Here are 6 crystals of space group Amm2 that contain phosphorus. Their lattice parameter c and density were calculated with PW91 in GPAW. Mean atomic masses are from the formulas, not from the runs.

```
crystal	c (Å)	density (g/cm³)	mean atomic mass (u)
Al2In2As3P	11.78	4.40	67.42
In4As3P	12.21	5.20	89.38
Al3InAs3P	11.55	3.89	56.44
AlIn3As3P	11.99	4.83	78.40
AlGa3P4	11.05	3.53	45.01
Al4As3P	11.34	3.31	45.46
```

In4As3P has the largest lattice parameter c (12.21 Å), AlGa3P4 the smallest (11.05 Å). Sorted by the mean atomic mass, the crystals come out in exactly the same order as sorted by the lattice parameter c, with no exceptions.

Densities from PW91 are usually slightly low, because the volumes it gives are slightly larger than measured.